The table lists 11 point defects in crystals that contain lithium together with their maximum shift of a host atom and density of states near the Fermi level. All values were calculated with PBE in GPAW.

| crystal | crystal structure | defect | max. shift of a host atom (Å) | DOS within 0.4 eV of the Fermi level (states/eV per atom) |
|---|---|---|---|---|
| SrLi4 | P6_3/mmc | H interstitial, cell of 31 atoms | 0.39 | 0.601 |
| Li2ZnSi3 | P3m1 | Li vacancy (10-fold site), cell of 23 atoms | 0.12 | 0.164 |
| LiYGa4 | P-6m2 | Y vacancy, cell of 35 atoms | 0.25 | 0.219 |
| Li4Fe3MoP4 | Amm2 | Li vacancy (next to 3 Fe, 4 Li, 1 Mo and 5 P), cell of 23 atoms | 0.11 | 0.535 |
| Li3In | I4/mmm | Li vacancy (site 1 of 2), cell of 31 atoms | 0.11 | 0.404 |
| LiGeB4 | Pmmm | Li-on-Ge antisite, cell of 24 atoms | 0.09 | 0.250 |
| Li2Mg3As2S | P4/mmm | Mg vacancy (6-fold site), cell of 31 atoms | 0.22 | 0.317 |
| LiPb | CsCl type | Pb vacancy, cell of 31 atoms | 0.13 | 0.372 |
| BaLi2Si | Pmmn | Ba vacancy, cell of 31 atoms | 0.20 | 0.316 |
| LiAl2Ir | Heusler | Li vacancy, cell of 31 atoms | 0.10 | 0.394 |
| Li2Zn | R3m | Li vacancy (site 1 of 2), cell of 26 atoms | 0.10 | 0.389 |

Does the maximum shift of a host atom follow the density of states near the Fermi level? For these crystals, no clear pattern emerges. The largest maximum shift of a host atom in the table belongs to the H interstitial in SrLi4, at 0.39 Å. The smallest belongs to the Li-on-Ge antisite in LiGeB4, at 0.09 Å.